This table covers 12 crystals that contain lithium. Listed are density and volume per atom, calculated at the PBE level with VASP 6.6.1. Mean atomic mass is taken from the formula and is not an output of the calculations.

| crystal | structure | density (g/cm³) | volume per atom (Å³) | mean atomic mass (u) |
|---|---|---|---|---|
| CaLiF3 | cubic perovskite | 3.26 | 10.61 | 20.8 |
| LiTi | Fd-3m | 2.64 | 17.23 | 27.4 |
| LiIn | Fd-3m | 4.94 | 20.47 | 60.9 |
| LiAl4O | Cmmm | 2.04 | 17.73 | 21.8 |
| Li4TmGe | F-43m | 4.12 | 18.07 | 44.9 |
| Li2O | P4/mmm | 1.37 | 12.11 | 10.0 |
| LiCl | P-6m2 | 1.98 | 17.77 | 21.2 |
| Li3TlF2 | R-3m | 4.08 | 17.86 | 43.9 |
| LiRhSb2 | R-3m | 6.90 | 21.25 | 88.3 |
| LiZnF3 | R-3c | 3.82 | 11.23 | 25.9 |
| LiTi3 | I4/mmm | 3.78 | 16.55 | 37.6 |
| Li5BiS | F-43m | 2.33 | 28.08 | 39.4 |

Crystals with a larger volume per atom mostly have a higher mean atomic mass as well. Compare LiCl and LiTi3: LiCl has the larger volume per atom (17.77 Å³, 16.55 Å³), yet its mean atomic mass of 21.2 u is lower than that of LiTi3, 37.6 u. The 3 entries that contain fluorine have an average volume per atom of 13.23 Å³, compared with 18.81 Å³ for all other entries.